Using SIESTA at the PBE level, the density, volume per atom and formation energy were computed for 10 crystals of two elements, and the table below reports them. The mean atomic mass is taken from the chemical formula and does not depend on the calculations.

```
crystal    structure  density (g/cm³)  volume per atom (Å³)  formation energy (eV/atom)  mean atomic mass (u)
Ag3P        P6_3/mmc            8.170                  18.0                       0.143                 88.65
Rb2P3           Fmmm            2.653                  33.0                      -0.543                 52.77
Ag3Pt           P2/m           12.402                  17.4                       0.032                129.67
NbAg            Cmmm            9.341                  17.8                       0.253                100.39
Si5C            Imm2            2.516                  16.8                       0.133                 25.41
CaNi2    cubic Laves            5.601                  15.6                      -0.168                 52.49
MnNi3     Cu3Au type            8.484                  11.3                      -0.126                 57.75
AlRh       CsCl type            7.917                  13.6                      -1.081                 64.95
Zr2Au         I4/mmm            9.954                  21.1                      -0.417                126.47
SrSi            Cmcm            3.448                  27.9                      -0.563                 57.85
```

The largest volume per atom in this set belongs to Rb2P3 (33.0 Å³), and the smallest volume per atom belongs to MnNi3 (11.3 Å³). The volume per atom gives little indication of the mean atomic mass here, since the two do not follow each other in any clear way.